### Computed density and Debye temperature for crystals of space group P-42m

The table lists the density and Debye temperature of 10 crystals of space group P-42m, calculated with PBEsol in VASP 6.6.1.

```
crystal	density (g/cm³)	elastic Debye temperature (K)
Al4Bi2SbAs	5.2	248.0
AlGaIn2Sb4	5.3	220.8
ZnAl2Te4	5.0	222.4
Ag2HgI4	6.1	101.6
Si5Sn2Pb	4.8	319.4
Zn2CdHgTe4	6.4	179.1
Al2GaInP4	3.5	417.2
Si5GeSn2	4.0	391.6
Zn4TeSe2S	5.3	272.6
Al2GaInN4	5.2	616.8
```

The highest density belongs to Zn2CdHgTe4 (6.4 g/cm³), the lowest to Al2GaInP4 (3.5 g/cm³). Crystals with a higher density mostly have a lower Debye temperature. The tendency does not hold between Al2GaInN4 and Si5Sn2Pb: the density is 5.2 g/cm³ for Al2GaInN4 and 4.8 g/cm³ for Si5Sn2Pb, but the Debye temperature is 616.8 K for Al2GaInN4 and 319.4 K for Si5Sn2Pb, so Al2GaInN4 has the higher Debye temperature. A close match in density (5.3 g/cm³ for Zn4TeSe2S, 5.2 g/cm³ for Al2GaInN4) comes with a clear difference in Debye temperature (272.6 K for Zn4TeSe2S, 616.8 K for Al2GaInN4).